Computed elastic constant C12 and density for crystals of space group P4/mmm

Listed below are the elastic constant C12 and density of 6 crystals of space group P4/mmm, as calculated in MACE 0.3.16 with MACE-MPA-0. Some of the crystals considered here exist only on paper, and calculations of this kind cannot reveal which of them can be made.

```
crystal	C12 (GPa)	density (g/cm³)
BaZrSeO2	97	5.6
Al2Co6C	103	7.2
CaTiSO2	115	3.4
Ni2SiGe	119	7.1
Ti2ZnPt	142	9.4
FeNiPdPt	155	12.5
```

Of the crystals in the table, FeNiPdPt has the highest density (12.5 g/cm³) and CaTiSO2 the lowest (3.4 g/cm³). Crystals with a higher density tend to have a higher elastic constant C12 as well, although the relation is not strict. BaZrSeO2 departs from this tendency: its density is higher than that of CaTiSO2 (5.6 g/cm³ against 3.4 g/cm³), yet its elastic constant C12 is lower (97 GPa against 115 GPa).